### Calculated bulk modulus, elastic constant C44 and Poisson's ratio of crystals that contain fluorine

Each row gives bulk modulus, elastic constant C44 and Poisson's ratio for one of 10 crystals that contain fluorine. The values come from SevenNet-0 calculations in SevenNet.

| crystal | structure | bulk modulus (GPa) | C44 (GPa) | Poisson's ratio |
|---|---|---|---|---|
| SmYO2F2 | R3m | 119 | 64.4 | 0.2978 |
| RbMgF3 | cubic perovskite | 63 | 42.7 | 0.2491 |
| Ba3Y2O5F2 | I4/mmm | 85 | 28.7 | 0.3094 |
| LiSbF4 | R-3m | 42 | 27.7 | 0.3263 |
| NaPF6 | R-3 | 16 | 14.0 | 0.2678 |
| KCdF3 | cubic perovskite | 53 | 12.9 | 0.3344 |
| KPdF3 | cubic perovskite | 63 | 12.5 | 0.3753 |
| RbF | rock salt | 25 | 11.7 | 0.2861 |
| Pb2ClF3 | R3m | 35 | 10.1 | 0.3345 |
| Rb2SiF6 | Fm-3m | 18 | 7.9 | 0.3055 |

Crystals with a higher elastic constant C44 mostly have a higher bulk modulus as well. An exception: NaPF6 has a higher elastic constant C44 than Pb2ClF3 (14.0 GPa against 10.1 GPa), yet its bulk modulus of 16 GPa is lower than the 35 GPa of Pb2ClF3. LiSbF4 is another exception. It has the higher elastic constant C44 (27.7 GPa against 12.5 GPa for KPdF3), but its bulk modulus is lower: 42 GPa against 63 GPa. Of all crystals listed, SmYO2F2 has the highest bulk modulus (119 GPa) and NaPF6 the lowest (16 GPa).